## Band gap, density and mean nearest-neighbour distance in a set of crystals that contain lithium

The following table contains calculated values: the band gap, density and mean nearest-neighbour distance of 17 crystals that contain lithium, obtained with LDA in the unnamed code. The mean atomic mass is not a result of the calculations. It follows directly from the chemical formula.

\begin{tabular}{lrrrr}
\hline
crystal & mean atomic mass (u) & band gap (eV) & density (g/cm³) & mean nearest-neighbour distance (Å) \\
\hline
Li2O (Pn-3m) & 10.0 & 2.8 & 1.47 & 1.763 \\
Li2SN2O5 (C2) & 15.4 & 1.2 & 2.40 & 1.437 \\
Li2S5N2O (C2) & 21.8 & 0.0 & 2.48 & 1.643 \\
LiS3N (R-3c) & 23.4 & 0.0 & 2.54 & 1.823 \\
LiNO3 (R-3c) & 13.8 & 3.1 & 2.63 & 1.409 \\
Li3PSe3S (Cm) & 40.1 & 1.9 & 3.24 & 2.231 \\
LiTiPO5 (Pnma) & 20.7 & 3.3 & 3.35 & 1.636 \\
LiGaSeS (P3m1) & 46.9 & 0.0 & 3.92 & 2.373 \\
LiNbO3 (R3c) & 29.6 & 3.5 & 4.84 & 1.905 \\
Li2VBiO6 (P4/m) & 37.0 & 0.0 & 5.69 & 1.969 \\
KLiTaNbO6 (R3) & 41.6 & 2.8 & 5.84 & 1.989 \\
RbLiTaNbO6 (R3m) & 46.2 & 2.4 & 6.17 & 1.997 \\
Li2BiSbO6 (P4/m) & 44.1 & 0.3 & 6.26 & 2.051 \\
LiTaO3 (Amm2) & 47.2 & 2.6 & 6.57 & 1.881 \\
LiAg (P4/mmm) & 57.4 & 0.0 & 6.73 & 2.641 \\
Na2Li2Ta3NbO12 (R3) & 44.4 & 3.3 & 6.74 & 1.963 \\
LiAuSb (P4\_2/mmc) & 108.6 & 0.0 & 8.58 & 2.738 \\
\hline
\end{tabular}

The largest mean nearest-neighbour distance is found for LiAuSb and the smallest for LiNO3. A tendency can be seen in the table: a higher mean atomic mass mostly comes with a larger mean nearest-neighbour distance. Not every pair follows this pattern. For LiTaO3 the mean atomic mass is 47.2 u and for Li3PSe3S it is 40.1 u, so LiTaO3 has the higher mean atomic mass, yet the mean nearest-neighbour distance of LiTaO3, 1.881 Å, is smaller than the 2.231 Å of Li3PSe3S.

Calculations of this kind do not show whether all of these crystals can be made, and some of them exist only on paper.